Bulk modulus, volume per atom and formation energy of crystals that contain lanthanum

For this part of the report, 8 crystals that contain lanthanum were calculated with PBEsol in Quantum ESPRESSO 7.5, and their bulk modulus, volume per atom and formation energy are given in the table. The mean atomic mass in the table was not a result of the calculations but followed directly from the formula of each crystal.

```json
[
  {"crystal": "LaPd2Pb", "structure": "P4/mmm", "bulk modulus (GPa)": 94.0, "volume per atom (Å³)": 21.469, "mean atomic mass (u)": 139.74, "formation energy (eV/atom)": -0.548},
  {"crystal": "SrLa3", "structure": "Cu3Au type", "bulk modulus (GPa)": 23.5, "volume per atom (Å³)": 37.280, "mean atomic mass (u)": 126.09, "formation energy (eV/atom)": 0.134},
  {"crystal": "La3Sc", "structure": "Cu3Au type", "bulk modulus (GPa)": 35.3, "volume per atom (Å³)": 31.476, "mean atomic mass (u)": 115.42, "formation energy (eV/atom)": 0.028},
  {"crystal": "La3Al", "structure": "Cu3Au type", "bulk modulus (GPa)": 44.0, "volume per atom (Å³)": 29.081, "mean atomic mass (u)": 110.93, "formation energy (eV/atom)": -0.197},
  {"crystal": "La4P3Se", "structure": "Pm-3m", "bulk modulus (GPa)": 80.5, "volume per atom (Å³)": 26.791, "mean atomic mass (u)": 90.94, "formation energy (eV/atom)": -1.727},
  {"crystal": "LaNi2P2", "structure": "I4/mmm", "bulk modulus (GPa)": 139.2, "volume per atom (Å³)": 14.932, "mean atomic mass (u)": 63.65, "formation energy (eV/atom)": -1.068},
  {"crystal": "KLaS2", "structure": "R-3m", "bulk modulus (GPa)": 40.6, "volume per atom (Å³)": 28.105, "mean atomic mass (u)": 60.53, "formation energy (eV/atom)": -1.934},
  {"crystal": "LaGaO3", "structure": "cubic perovskite", "bulk modulus (GPa)": 195.1, "volume per atom (Å³)": 11.521, "mean atomic mass (u)": 51.33, "formation energy (eV/atom)": -2.731}
]
```

When the crystals were compared, those with a larger volume per atom mostly had a lower bulk modulus. The trend was broken by La3Al and KLaS2: although the volume per atom of La3Al (29.081 Å³) was larger than that of KLaS2 (28.105 Å³), its bulk modulus (44.0 GPa) was higher than that of KLaS2 (40.6 GPa). At the top end, the volume per atom of SrLa3 was 37.280 Å³. At the bottom end was LaGaO3, with a volume per atom of 11.521 Å³.